The table below lists the distance to the site's neighbours and maximum gap near the Fermi level of 7 point defects in crystals that contain bismuth, all calculated with PBEsol in the unnamed code.

```
crystal,crystal structure,defect,mean distance to neighbours (Å),max. gap near the Fermi level (eV)
BiSbTeSe2,–,"P-doped, sheet, cell of 35 atoms",2.977,0.763
BiSb3Br4O4,–,"Pb-doped, sheet, cell of 24 atoms",2.543,1.750
SrAgBiSe3,P2_1/m,"Sb-doped, cell of 24 atoms",2.889,0.802
KBi2SbO6,R3,"P-doped, cell of 40 atoms",1.756,2.564
Bi2SiO5,Cmc2_1,"S-doped, cell of 32 atoms",2.066,2.417
BiVO4,I4_1/a,"As-doped, cell of 24 atoms",2.490,2.037
SnBi2Te4,–,"25% I, sheet",3.398,0.667
```

The ranking by distance to the site's neighbours is the exact reverse of the ranking by maximum gap near the Fermi level for every crystal in the table. At the top end of the distance to the site's neighbours range sits SnBi2Te4 with 25% I with 3.398 Å, and at the bottom end sits P-doped KBi2SbO6 with 1.756 Å. Splitting the table, the 4 entries that contain oxygen come out at a mean distance to the site's neighbours of 2.214 Å, compared with 3.088 Å for the remainder.